Table of band gaps for crystals that contain oxygen

Listed below are the band gaps of 9 crystals that contain oxygen. The numbers come from calculations with GLLB-SC as the method and GPAW 26.7.0 as the code. All calculations start from structures that were relaxed earlier with r2SCAN. No calculation enters the mean atomic mass, which follows from the composition given by each formula.

| crystal | structure | band gap (eV) | mean atomic mass (u) |
|---|---|---|---|
| HfTiPb2O6 | P4/mmm | 3.2 | 74 |
| SnO2 | Fd-3m | 4.6 | 50 |
| Ge3SnO8 | C2/m | 3.2 | 39 |
| Ga2O3 | Pbcn | 4.6 | 37 |
| Nb2MoO8 | Cmm2 | 2.9 | 37 |
| GeO2 | C222_1 | 6.5 | 35 |
| TiSi3O8 | P3m1 | 6.8 | 22 |
| SiO2 | P1 | 10.4 | 20 |
| CO2 | P4_12_12 | 10.5 | 15 |

No crystal here exceeds CO2 in band gap, which reaches 10.5 eV, and none falls below Nb2MoO8, which comes to 2.9 eV. Crystals with a higher mean atomic mass tend to have a smaller band gap. SnO2 and Nb2MoO8 go against this tendency: SnO2 has the higher mean atomic mass (50 u against 37 u), yet its band gap is larger, 4.6 eV against 2.9 eV.